We report the surface energy, work function and density of states near the Fermi level of 9 films with (100) faces that contain platinum. All values were obtained from PBE calculations performed with Quantum ESPRESSO.

| crystal | crystal structure | film | surface energy (J/m²) | work function (eV) | DOS within 0.2 eV of the Fermi level (states/eV per atom) |
|---|---|---|---|---|---|
| ZrPtGe2(100) | Pmn2_1 | 8.2 Å | 1.2 | 4.1 | 0.530 |
| PtIrO4(100) | P-42_1m | 6.9 Å | 1.4 | 6.6 | 0.833 |
| Au5Pt(100) | C2/m | 14.2 Å | 0.8 | 5.3 | 0.404 |
| CuAu2Pt3(100) | C2/m | 17.3 Å | 1.5 | 5.3 | 0.623 |
| FeNiPt(100) | Imm2 | 4.0 Å | 2.1 | 4.7 | 1.092 |
| Cu2Pt(100) | C2/m | 15.8 Å | 1.8 | 4.9 | 0.521 |
| Ni3Pt2(100) | C2/m | 11.2 Å | 2.1 | 5.3 | 1.587 |
| PdPtSi2(100) | Pmn2_1 | 7.2 Å | 1.4 | 4.8 | 0.405 |
| NiPtSi2(100) | Pmn2_1 | 7.0 Å | 1.6 | 4.8 | 0.434 |

Of all entries, PtIrO4(100) shows the largest work function, 6.6 eV, whereas the work function of ZrPtGe2(100), 4.1 eV, is the smallest. The work function and the density of states near the Fermi level do not appear to be correlated in any systematic way for these crystals.